Results for crystals of space group C2/m: minimum direct gaps

We calculated minimum direct gaps for 13 crystals of space group C2/m. The runs used r2SCAN in the unnamed plane-wave code. Results are in the table. Before these calculations, the structures were relaxed with PBE. Note on the mass column: it is taken from the formula and was not calculated.

```
crystal     minimum direct gap (eV)  mean atomic mass (u)
Sc7GaN8                         1.4                  31.0
YSc7N8                          1.2                  32.2
Sc7InN8                         1.5                  33.8
HfTi3O8                         2.3                  37.5
Zn6CdO7                         1.2                  44.0
ZnSnO3                          2.1                  46.4
HfTiO4                          3.4                  48.4
ZnCd3O4                         0.2                  58.3
La4ZnPdO8                       1.6                  61.1
Cd3HgO4                         0.8                  75.2
RbKLu2S4                        2.8                  75.3
Na2AgBi3S6                      1.7                  81.1
Pb6Te2SeS3                      0.9                 139.5
```

The minimum direct gap ranges from 0.2 eV for ZnCd3O4 to 3.4 eV for HfTiO4. Knowing the minimum direct gap of a crystal in this table does not help predict its mean atomic mass. The 3 crystals that contain cadmium have a mean minimum direct gap of 0.7 eV. The others average 1.9 eV.